For 18 crystals that contain germanium, the elastic constant C11 and elastic constant C44 were calculated with PBEsol using Quantum ESPRESSO and are given below. The mean atomic mass follows from the composition and is therefore not a calculated result. Whether each of these crystals can actually be made is not established by such calculations. Some of them are known only on paper.

| crystal | structure | C11 (GPa) | mean atomic mass (u) | C44 (GPa) |
|---|---|---|---|---|
| BaSrGe | half-Heusler | 52 | 99.19 | 7.8 |
| TlAgGeF6 | F-43m | 67 | 55.43 | 4.5 |
| NaGe3 | Cu3Au type | 77 | 60.22 | 20.7 |
| Cd2GeO4 | I-42d | 94 | 51.64 | 33.4 |
| SrAg2Ge2 | I4/mmm | 128 | 89.72 | 42.2 |
| Zn2GeO4 | I-42d | 136 | 38.20 | 57.3 |
| Si2GeSn | P-4m2 | 136 | 61.88 | 55.8 |
| Ge3C | P3m1 | 138 | 57.48 | 50.1 |
| SrGaGeH | P3m1 | 143 | 57.75 | 42.6 |
| CdGeN2 | P3m1 | 174 | 53.26 | 41.0 |
| Sr6GeO8 | Fm-3m | 183 | 48.42 | 52.9 |
| YRu2Ge2 | I4/mmm | 222 | 87.26 | 57.8 |
| GeSb2O6 | P-31m | 245 | 45.79 | 38.4 |
| Ti3AlGe | Pm-3m | 274 | 48.64 | 15.5 |
| Ti2Pt2SiGe | P-4m2 | 281 | 97.77 | 91.1 |
| SrGeO3 | cubic perovskite | 317 | 41.65 | 148.3 |
| GeC | zinc blende | 326 | 42.32 | 192.7 |
| TiSi4GeN8 | F-43m | 426 | 24.64 | 224.1 |

Values of elastic constant C44 extend from 4.5 GPa, calculated for TlAgGeF6, up to 224.1 GPa, calculated for TiSi4GeN8. A higher elastic constant C11 is in general accompanied by a higher elastic constant C44. One departure is seen for Ti3AlGe, whose elastic constant C11 of 274 GPa is higher than the 136 GPa of Zn2GeO4, while its elastic constant C44 of 15.5 GPa is lower than the 57.3 GPa of Zn2GeO4.